**Crystals of space group Imm2 and their bulk modulus, Poisson's ratio and longitudinal speed of sound**

The calculations used PET-OMAD-S in UPET 0.3.1 and cover 14 crystals of space group Imm2. For each, the table gives the bulk modulus, Poisson's ratio and longitudinal speed of sound.

```
crystal      bulk modulus (GPa)  Poisson's ratio  longitudinal speed of sound (km/s)
Ti2RuMoN2                 238.9           0.2959                               7.071
Zr3Hf3N8                  211.6           0.2663                               6.649
W4SiGe7                   190.1           0.2009                               5.633
Al3SbAsP                   65.4           0.2853                               5.524
HfMoAs2                   159.1           0.2717                               5.191
Mg3Se2S                    48.9           0.3784                               4.757
Al2Ga2InAs5                62.7           0.2780                               4.726
Al2Ga3Sb4As                52.0           0.2701                               4.241
AlInBSb3                   58.3           0.3172                               4.099
GaIn4As5                   54.3           0.2921                               4.015
SiGe2Sn3                   52.0           0.3184                               3.917
In3Sb2P                    47.1           0.3045                               3.701
ZnCdHgTe3                  43.0           0.3385                               3.120
Hg5Te4S                    42.0           0.3640                               2.730
```

Ti2RuMoN2 shows the highest bulk modulus, 238.9 GPa. At the other end, Hg5Te4S has the lowest bulk modulus, 42.0 GPa. On the whole, the bulk modulus and the longitudinal speed of sound rise together, with a higher bulk modulus mostly matching a higher longitudinal speed of sound. The tendency does not hold for AlInBSb3 and Mg3Se2S. Although AlInBSb3 has a higher bulk modulus, 58.3 GPa compared with 48.9 GPa, its longitudinal speed of sound of 4.099 km/s is lower than the 4.757 km/s of Mg3Se2S.